Computed net spin moment per atom, density, volume per atom and density of states near the Fermi level across a set of crystals of space group R-3m

Listed here are 11 crystals of space group R-3m together with their net spin moment per atom, density, volume per atom and density of states near the Fermi level, which were obtained from PBE calculations in GPAW.

| crystal | net moment per atom (μB) | density (g/cm³) | volume per atom (Å³) | DOS within 0.2 eV of the Fermi level (states/eV per atom) |
|---|---|---|---|---|
| NbCrC2 | 0.43 | 7.0 | 10.027 | 0.53 |
| FeNi | 1.61 | 8.4 | 11.382 | 0.90 |
| FeCo | 2.08 | 8.3 | 11.497 | 1.09 |
| Mn3Ni3Ge2 | 0.74 | 8.5 | 11.844 | 0.92 |
| FePd | 1.62 | 9.7 | 13.959 | 0.92 |
| Al2FeCoAs2 | 0.06 | 5.9 | 15.040 | 0.67 |
| GaFe3Bi | 1.26 | 9.6 | 15.501 | 0.59 |
| GaFe2Ag4Si | 0.76 | 8.4 | 15.895 | 0.98 |
| LiMnS2 | 1.00 | 3.2 | 16.260 | 0.44 |
| Mn2GaAg4Pb | 1.04 | 9.2 | 18.370 | 0.36 |
| Y4MgScFe2 | 0.31 | 4.7 | 23.729 | 1.60 |

The lowest density of states near the Fermi level is found for Mn2GaAg4Pb (0.36 states/eV per atom), the highest density of states near the Fermi level for Y4MgScFe2 (1.60 states/eV per atom). Here the density and the density of states near the Fermi level appear to be largely unrelated. A mean density of states near the Fermi level of 0.96 states/eV per atom is found for the 7 entries that contain iron, while the remaining entries give 0.56 states/eV per atom.